## Table of crystals that contain oxygen with effective hole mass and band gap

The table holds 6 crystals that contain oxygen. It lists their effective hole mass and band gap. VASP 6.6.1 was used to compute these with revTPSS. The geometry of each crystal was first relaxed with PBEsol.

| crystal | hole mass (mₑ) | band gap (eV) |
|---|---|---|
| VGaO4 (Cmmm) | 1.76 | 0.545 |
| Ca8Bi4SO (Cmmm) | 0.20 | 0.847 |
| SiGeSn2O8 (Pm) | 1.51 | 1.689 |
| SrHfAl2O6 (P4/mmm) | 0.81 | 2.152 |
| La3Y3TaNbO14 (P1) | 1.90 | 3.236 |
| LaYBe2O5 (Cc) | 1.50 | 4.596 |

No clear link between the effective hole mass and the band gap appears in this table. The effective hole mass hardly differs between SiGeSn2O8 and LaYBe2O5. It is 1.51 mₑ and 1.50 mₑ. The band gap is clearly different, at 1.689 eV and 4.596 eV. Calculations of this kind do not show whether all of these crystals can be made. Some exist only on paper.